The table below lists formation energy, transverse speed of sound and bulk modulus for 6 crystals of space group R-3c. All values were calculated with PET-OMat-S in UPET 0.3.1.

<table>
<tr><th>crystal</th><th>formation energy (eV/atom)</th><th>transverse speed of sound (km/s)</th><th>bulk modulus (GPa)</th></tr>
<tr><td>Co3C</td><td>0.12</td><td>3.110</td><td>213.29</td></tr>
<tr><td>Pd2RuBi3</td><td>-0.06</td><td>1.652</td><td>91.52</td></tr>
<tr><td>Ga2S3</td><td>-0.48</td><td>2.338</td><td>82.65</td></tr>
<tr><td>In2S3</td><td>-0.53</td><td>2.154</td><td>69.94</td></tr>
<tr><td>Al2S3</td><td>-1.02</td><td>4.240</td><td>95.98</td></tr>
<tr><td>Sr3As2</td><td>-1.09</td><td>1.986</td><td>30.32</td></tr>
</table>

Co3C comes out with the highest formation energy, 0.12 eV/atom. At the other end is Sr3As2, with -1.09 eV/atom. Crystals with a higher bulk modulus mostly have a higher formation energy as well. It is a tendency, not a strict rule.

Against this, Al2S3 has a higher bulk modulus than Ga2S3 (95.98 GPa against 82.65 GPa). Its formation energy, -1.02 eV/atom, is lower than that of Ga2S3, -0.48 eV/atom. The series Al2S3 -1.02 eV/atom, Ga2S3 -0.48 eV/atom, In2S3 -0.53 eV/atom changes only one element, down the periodic table. The formation energy is not monotonic here.